Calculated change in volume per atom and density of states near the Fermi level for point defects in crystals that contain carbon

The change in volume per atom and density of states near the Fermi level of 13 point defects in crystals that contain carbon were calculated with r2SCAN in the unnamed code and are gathered in the table that follows.

<table>
<tr><th>crystal</th><th>crystal structure</th><th>defect</th><th>change in volume (%)</th><th>DOS within 0.4 eV of the Fermi level (states/eV per atom)</th></tr>
<tr><td>Hf2CN</td><td>P-3m1</td><td>Ti-doped, cell of 36 atoms</td><td>-0.876</td><td>0.28</td></tr>
<tr><td>Ti3Ta3Si2C4</td><td>P3m1</td><td>V-doped, cell of 48 atoms</td><td>-0.747</td><td>0.35</td></tr>
<tr><td>Ti10Ga6C</td><td>P-31m</td><td>Ge-doped, cell of 51 atoms</td><td>-0.162</td><td>0.84</td></tr>
<tr><td>TiMo2SiC4</td><td>P3m1</td><td>8.33% Ta</td><td>0.425</td><td>0.46</td></tr>
<tr><td>Zr8C3N5</td><td>Cm</td><td>B-doped, cell of 48 atoms</td><td>0.489</td><td>0.27</td></tr>
<tr><td>Ti3AlC2</td><td>P6_3/mmc</td><td>Zr-doped, cell of 48 atoms</td><td>1.121</td><td>0.30</td></tr>
<tr><td>Zr2Hf2CN3</td><td>R3m</td><td>B-doped, cell of 32 atoms</td><td>1.266</td><td>0.27</td></tr>
<tr><td>NbMo3C2N2</td><td>P3m1</td><td>P-doped, +1.2% biaxial strain in the (0001) plane, cell of 32 atoms</td><td>1.412</td><td>0.28</td></tr>
<tr><td>Si2GeC</td><td>P3m1</td><td>Sb-doped, cell of 36 atoms</td><td>1.875</td><td>0.19</td></tr>
<tr><td>Hf2CO</td><td>R-3m</td><td>14.3% S</td><td>2.884</td><td>0.31</td></tr>
<tr><td>ZrHf7CN7</td><td>Cm</td><td>S-doped, cell of 32 atoms</td><td>2.965</td><td>0.22</td></tr>
<tr><td>V2AlC</td><td>P6_3/mmc</td><td>P-doped, cell of 32 atoms</td><td>3.181</td><td>0.59</td></tr>
<tr><td>Nb2CN</td><td>R-3m</td><td>Bi-doped, cell of 28 atoms</td><td>3.447</td><td>0.30</td></tr>
</table>

No consistent pattern links the change in volume per atom to the density of states near the Fermi level among these crystals. Of the crystals in the table, Bi-doped Nb2CN has the largest change in volume per atom, at 3.447 %, and Ti-doped Hf2CN has the smallest, at -0.876 %. Taking only the 4 crystals that contain titanium, the change in volume per atom averages 0.159 %, whereas the others average 1.849 %.